### Phosphorus-doped crystals: change in volume per atom and distance to the site's neighbours

Using CHGNet 0.3.0 in the chgnet package, the change in volume per atom and distance to the site's neighbours were calculated for 12 phosphorus-doped crystals, and the results are tabulated below.

| crystal | crystal structure | defect | change in volume (%) | mean distance to neighbours (Å) |
|---|---|---|---|---|
| Li2CN2 | I4/mmm | P-doped, cell of 45 atoms | 3.96 | 1.62 |
| AlGaO3 | Cc | P-doped, cell of 40 atoms | 1.75 | 2.29 |
| ZnS | P6_3mc | P-doped, cell of 32 atoms | 0.72 | 2.30 |
| Al2CO | P-6m2 | P-doped, cell of 32 atoms | 7.95 | 2.34 |
| MnZn5Se6 | Pmm2 | P-doped, cell of 24 atoms | -1.48 | 2.34 |
| Si3Ge | P2/m | P-doped, cell of 32 atoms | -0.47 | 2.36 |
| TiO2 | P4_2/mnm | P-doped, cell of 24 atoms | 3.90 | 2.38 |
| MgZn5S6 | P3m1 | P-doped, cell of 36 atoms | 0.39 | 2.41 |
| AlAs | zinc blende | P-doped, cell of 54 atoms | -0.22 | 2.42 |
| SrGaSnH | P3m1 | P-doped, cell of 36 atoms | -1.36 | 2.46 |
| CdTe | wurtzite | P-doped, cell of 36 atoms | -2.04 | 2.54 |
| Ca3SnO | Pm-3m | P-doped, cell of 40 atoms | -1.75 | 3.36 |

The largest distance to the site's neighbours belongs to P-doped Ca3SnO and the smallest distance to the site's neighbours to P-doped Li2CN2. Where the distance to the site's neighbours is larger, the change in volume per atom is mostly smaller. P-doped MgZn5S6 and P-doped MnZn5Se6 run against this: P-doped MgZn5S6 has the larger distance to the site's neighbours (2.41 Å against 2.34 Å), yet its change in volume per atom is larger, 0.39 % against -1.48 %. With distance to the site's neighbours values of 2.34 Å and 2.38 Å, P-doped MnZn5Se6 and P-doped TiO2 are nearly matched, while their change in volume per atom values of -1.48 % and 3.90 % are not.